### Table of effective electron mass, band gap and density: crystals of space group Cm that contain sulfur

Logged here are 10 crystals of space group Cm that contain sulfur with their effective electron mass, band gap and density, computed at the PBE level using VASP 6.6.1.

```
crystal        electron mass (mₑ)  band gap (eV)  density (g/cm³)
Li2TiCu2S4                    1.4            1.5            3.104
Mg6Te3Se2S                    0.2            1.8            3.346
Mg6Te5S                       0.2            2.0            3.498
Mg4Cd2Te3Se2S                 0.2            1.2            4.045
Zn4SeS3                       0.1            1.6            4.317
Cd2TeS                        0.1            0.4            5.154
HfSnS3O                       0.4            0.3            5.259
Cd6TeSe4S                     0.1            0.3            5.272
In4TeSe2S                     1.0            0.4            5.389
Hf2Pt2SeS7                    0.4            0.6            6.658
```

By and large, the density falls as the band gap rises. Crystals whose band gap is larger tend to have a density that is lower. Compare Hf2Pt2SeS7 and HfSnS3O. Although Hf2Pt2SeS7 has the larger band gap (0.6 eV, with 0.3 eV for HfSnS3O), its density is higher, at 6.658 g/cm³ against 5.259 g/cm³.

A further case: Mg6Te5S has a larger band gap than Li2TiCu2S4 (2.0 eV as opposed to 1.5 eV), and yet the density of Mg6Te5S, 3.498 g/cm³, is higher than that of Li2TiCu2S4, 3.104 g/cm³. Splitting the table, the 3 crystals that contain magnesium average 1.7 eV in band gap, and the rest average 0.7 eV. Measured band gaps are usually larger than those obtained with PBE.